Density, formation energy and volume per atom of crystals that contain sulfur

We take 19 crystals that contain sulfur and compare their density, formation energy and volume per atom, calculated with PBE using Quantum ESPRESSO. The mean atomic mass is not a calculated result. It follows directly from the formula.

```
crystal              density (g/cm³)  mean atomic mass (u)  formation energy (eV/atom)  volume per atom (Å³)
Ba3SiS (Pm-3m)                  3.72                    94                     -0.7078                42.186
Pb4Te2SeS (C2/m)                7.82                   149                     -0.4733                31.730
Mg2Cd2Te2SeS (Pmm2)             4.34                    80                     -0.7933                30.623
Cd6TeSe4S (P3m1)                5.26                    96                     -0.5774                30.262
PbS (rock salt)                 7.35                   120                     -0.5559                27.039
Ca4MnS5 (P-6m2)                 2.32                    38                     -1.7079                26.901
Hg2Pb3Se2S3 (R3m)               8.21                   128                     -0.3141                25.821
BiSbS3 (Immm)                   5.51                    85                     -0.0032                25.719
Sn2SeS3 (R-3m)                  4.49                    69                     -0.3581                25.412
Mg2SeS (P3m1)                   2.66                    40                     -1.3374                24.955
SnS2 (Fd-3m)                    4.14                    61                     -0.3711                24.441
Ge4Te2SeS (C2/m)                5.65                    82                     -0.1210                24.134
MgZnSeS (Pmm2)                  3.58                    50                     -1.0286                23.294
ReTeS (F-43m)                   8.71                   115                     -0.3723                21.988
Au2Ge2S5 (P-3m1)                6.87                    78                      0.0504                18.774
ZrS (WC type)                   5.72                    62                     -1.6691                17.895
Mn2NiS4 (spinel)                4.45                    42                     -0.6150                15.834
InBSF4 (F-43m)                  4.11                    33                     -1.8776                13.485
LuTiSO6 (P312)                  5.92                    39                     -2.1577                10.942
```

ReTeS has the highest density in the table, 8.71 g/cm³, while Ca4MnS5 has the lowest, 2.32 g/cm³. A higher density usually comes with a higher mean atomic mass here, with some exceptions. Take LuTiSO6 and Ba3SiS: the density is higher for LuTiSO6 (5.92 g/cm³ against 3.72 g/cm³), but the mean atomic mass is lower (39 u against 94 u). Take the ratio that defines density, mean atomic mass over volume per atom. Ba3SiS has the heavier atoms, but its volume per atom is 42.186 Å³, against 10.942 Å³ for LuTiSO6. That is why Ba3SiS comes out as the less dense crystal. The mean density is 7.79 g/cm³ for the 3 crystals that contain lead and 4.84 g/cm³ for all the others.